The band gap, ionisation energy and electron affinity of selected films with (001) faces that contain oxygen, as calculated

The data set covers 13 films with (001) faces that contain oxygen. For each of them the band gap, ionisation energy and electron affinity were calculated in SIESTA 5.4.2 with PW91, and the results are listed in the table. The geometries come from an earlier relaxation with PBEsol and were kept as they were for the present calculations.

| crystal | crystal structure | film | band gap (eV) | ionisation energy (eV) | electron affinity (eV) |
|---|---|---|---|---|---|
| ScAlSi2O7(001) | – | 9 Å, Sc at the surface | 2.72 | 3.1 | 0.38 |
| AlInSi2O7(001) | – | 9 Å, In at the surface | 2.19 | 5.0 | 2.79 |
| HfSO(001) | P2_13 | 5.7 Å | 2.63 | 5.7 | 3.11 |
| MgGeO3(001) | C2/c | 10.2 Å | 2.60 | 6.2 | 3.57 |
| LiAlO2(001) | P4_12_12 | 4.7 Å | 3.57 | 6.2 | 2.59 |
| MnO2(001) | Pnma | 4.6 Å | 0.63 | 6.4 | 5.76 |
| TiO2(001) | C2/m | 6.3 Å | 2.56 | 6.7 | 4.18 |
| AlGaSi2O7(001) | – | 9 Å, Ga at the surface | 4.16 | 6.8 | 2.65 |
| HfO2(001) | P2_1/c | 5.2 Å | 4.29 | 7.0 | 2.67 |
| Al2Si2O7(001) | – | 9 Å, Al at the surface | 4.85 | 7.0 | 2.14 |
| YNbO4(001) | P2/c | 10.5 Å | 3.44 | 7.1 | 3.64 |
| NaClO4(001) | Cmcm | 3.6 Å | 5.68 | 7.1 | 1.46 |
| SiGeO4(001) | P2_1 | 14.1 Å | 2.69 | 8.0 | 5.31 |

Among the crystals listed, the largest band gap belongs to NaClO4(001) (5.68 eV) and the smallest band gap to MnO2(001) (0.63 eV). In general, the electron affinity runs against the band gap: where the band gap is larger, the electron affinity is usually smaller. Set against ScAlSi2O7(001), HfO2(001) breaks the pattern: with 4.29 eV its band gap is larger than the 2.72 eV of ScAlSi2O7(001), but with 2.67 eV its electron affinity is larger than the 0.38 eV of ScAlSi2O7(001).